The table below lists the bulk modulus and elastic constant C13 of 14 crystals that contain arsenic, calculated at the PET-MAD-S 1.6 level with UPET. Unlike the other columns, the mean atomic mass was obtained from the formula rather than from the calculations.

```
crystal       structure  mean atomic mass (u)  bulk modulus (GPa)  C13 (GPa)
Nb2AsP            P-6m2                 72.93                 163        114
MoSiAs           P4/nmm                 66.32                 161         82
Si3As3N          P6_3/m                 46.15                  78         54
Zn6As3P            R-3m                 64.80                  70         48
In5As4P           I-4m2                 90.48                  57         47
Ga3As2N            P3m1                 62.17                  85         45
BeGeAs2           I-42d                 57.87                  70         45
Al2InBAs4          P3m1                 59.91                  73         38
MgSiAsP             R3m                 39.57                  57         34
CuGeAsS             R3m                 60.79                  69         34
Ga2AsP              R3m                 61.34                  70         31
Al3Ga2Sb2As3        R3m                 68.87                  59         30
Ga3SbAs2           P3m1                 80.13                  58         28
La2Be3As4         P-6m2                 67.17                  63         27
```

Across the table, the elastic constant C13 generally follows the bulk modulus: where the bulk modulus is higher, the elastic constant C13 is usually higher too. For Ga2AsP and In5As4P the tendency does not hold. With 70 GPa, the bulk modulus of Ga2AsP is higher than the 57 GPa of In5As4P, yet its elastic constant C13, 31 GPa, is lower than 47 GPa.